**Comparing density, minimum direct gap and formation energy across crystals that contain arsenic**

In this example we look at 6 crystals that contain arsenic. For each of them the table gives the density, minimum direct gap and formation energy, all calculated with TPSS using VASP 6.6.1.

```json
[
  {"crystal": "Al4As3P", "structure": "Pm", "density (g/cm³)": 3.344, "minimum direct gap (eV)": 1.84, "formation energy (eV/atom)": -0.5224},
  {"crystal": "Al2InAsP2", "structure": "P3m1", "density (g/cm³)": 3.632, "minimum direct gap (eV)": 1.75, "formation energy (eV/atom)": -0.4258},
  {"crystal": "BaPbAsBr", "structure": "Pmm2", "density (g/cm³)": 4.305, "minimum direct gap (eV)": 1.16, "formation energy (eV/atom)": -0.8538},
  {"crystal": "BaPbAsI", "structure": "Pmm2", "density (g/cm³)": 4.401, "minimum direct gap (eV)": 0.95, "formation energy (eV/atom)": -0.7134},
  {"crystal": "Ga4As3P", "structure": "Pm", "density (g/cm³)": 4.916, "minimum direct gap (eV)": 0.73, "formation energy (eV/atom)": -0.3449},
  {"crystal": "MgCd2AsP", "structure": "P3m1", "density (g/cm³)": 5.458, "minimum direct gap (eV)": 0.25, "formation energy (eV/atom)": -0.2444}
]
```

Ordering the table by minimum direct gap gives precisely the opposite sequence of crystals to ordering it by density. Of all the crystals listed, MgCd2AsP has the highest density (5.458 g/cm³) and Al4As3P the lowest (3.344 g/cm³).